# Chromium-doped crystals and their maximum atomic spin moment and change in volume per atom

The table lists the maximum atomic spin moment and change in volume per atom of 9 chromium-doped crystals. All values were calculated with PBEsol in the unnamed plane-wave code.

```
crystal	crystal structure	defect	max. spin moment of an atom (μB)	change in volume (%)
CuInS2	I-42d	Cr-doped, cell of 40 atoms	3.591	0.973
InGaZnO4	R3m	Cr-doped, cell of 28 atoms	2.577	-2.545
FeCo	CsCl type	Cr-doped, cell of 32 atoms	2.754	0.263
VO2	Pnma	Cr-doped, cell of 24 atoms	2.199	0.095
GaP	zinc blende	Cr-doped, cell of 54 atoms	2.580	-0.182
PbTiO3	P4mm	Cr-doped, cell of 40 atoms	1.560	-1.718
Mn3Cd2Te5	R3m	Cr-doped, cell of 30 atoms	4.295	-0.590
SiC	P6_3mc	Cr-doped, cell of 48 atoms	1.686	0.490
CaF2	fluorite	Cr-doped, cell of 24 atoms	3.352	-0.843
```

The range of the maximum atomic spin moment runs from 1.560 μB for Cr-doped PbTiO3 to 4.295 μB for Cr-doped Mn3Cd2Te5. The change in volume per atom does not follow the maximum atomic spin moment in any clear way. Neither rises nor falls with the other. The mean maximum atomic spin moment is 2.112 μB for the 3 crystals that contain oxygen. It is 3.043 μB for the others.